Listed below are 10 crystals of four elements together with their longitudinal speed of sound, shear modulus, Poisson's ratio and maximum zone-centre phonon frequency without LO shift. These values were obtained from SevenNet-0 calculations in SevenNet.

\begin{tabular}{lrrrrr}
\hline
crystal & structure & longitudinal speed of sound (km/s) & shear modulus (GPa) & Poisson's ratio & max. phonon at Γ, no LO shift (cm⁻¹) \\
\hline
TiAlCoRu & F-43m & 6.32 & 61 & 0.367 & 273 \\
Hf2NbGeO8 & C2/m & 6.15 & 88 & 0.304 & 616 \\
Ba2Hf3PbO9 & P4/mmm & 5.70 & 91 & 0.267 & 737 \\
In2GeSnO7 & Cm & 5.17 & 39 & 0.325 & 871 \\
MgZn2CdS4 & Cm & 4.95 & 23 & 0.331 & 316 \\
Ti2Ta2NbRu5 & P4/mmm & 4.92 & 33 & 0.432 & 234 \\
Fe2RuBiO6 & R3 & 4.82 & 38 & 0.351 & 522 \\
LaLuCu2O4 & C2/m & 4.62 & 25 & 0.389 & 673 \\
Zn3CdSeS3 & R3m & 4.58 & 23 & 0.334 & 277 \\
CaMgAsCl & Pmm2 & 4.52 & 15 & 0.322 & 298 \\
\hline
\end{tabular}

The highest longitudinal speed of sound in the table belongs to TiAlCoRu (6.32 km/s). The lowest belongs to CaMgAsCl (4.52 km/s). As a rule, though not without exceptions, the crystals with the higher shear modulus are also those with the higher longitudinal speed of sound. This does not hold for Ba2Hf3PbO9 and TiAlCoRu. The shear modulus is 91 GPa for Ba2Hf3PbO9 and 61 GPa for TiAlCoRu, whereas the longitudinal speed of sound is 5.70 km/s for Ba2Hf3PbO9 and 6.32 km/s for TiAlCoRu, so that the longitudinal speed of sound of Ba2Hf3PbO9 is lower.